Elastic constant C13, shear modulus and volume per atom for a set of crystals of space group R3m

Below are elastic constant C13, shear modulus and volume per atom for 13 crystals of space group R3m. These are calculated values, obtained with PBEsol in VASP 6.6.1.

<table>
<tr><th>crystal</th><th>C13 (GPa)</th><th>shear modulus (GPa)</th><th>volume per atom (Å³)</th></tr>
<tr><td>Ga4In3Sb7</td><td>26.6</td><td>24.21</td><td>31.2</td></tr>
<tr><td>TlCdSbS</td><td>28.5</td><td>14.50</td><td>30.8</td></tr>
<tr><td>In7Sb2As4P</td><td>30.7</td><td>23.33</td><td>29.6</td></tr>
<tr><td>GaInAs2</td><td>33.1</td><td>31.72</td><td>25.5</td></tr>
<tr><td>GaCdAsSe</td><td>37.0</td><td>26.78</td><td>25.2</td></tr>
<tr><td>AlGaSbP</td><td>33.4</td><td>37.59</td><td>24.5</td></tr>
<tr><td>Al3In2As3P2</td><td>38.8</td><td>35.49</td><td>23.9</td></tr>
<tr><td>NaPTeSe</td><td>23.1</td><td>24.36</td><td>23.7</td></tr>
<tr><td>GaAl3As4</td><td>36.8</td><td>40.31</td><td>22.9</td></tr>
<tr><td>MgTiNi2Bi2</td><td>61.6</td><td>52.49</td><td>18.7</td></tr>
<tr><td>HfNbC</td><td>112.6</td><td>51.98</td><td>14.8</td></tr>
<tr><td>LuAlO3</td><td>154.7</td><td>85.49</td><td>11.3</td></tr>
<tr><td>Sc2AlInN4</td><td>99.8</td><td>134.78</td><td>10.8</td></tr>
</table>

In most cases, the crystal with the higher elastic constant C13 also has the higher shear modulus. The tendency does not hold for TlCdSbS and NaPTeSe. Here TlCdSbS has the higher elastic constant C13, 28.5 GPa against 23.1 GPa, but a lower shear modulus, 14.50 GPa against 24.36 GPa. GaCdAsSe and AlGaSbP also break the trend. The elastic constant C13 is higher for GaCdAsSe: 37.0 GPa against 33.4 GPa. The shear modulus of GaCdAsSe is nevertheless lower than that of AlGaSbP, at 26.78 GPa against 37.59 GPa.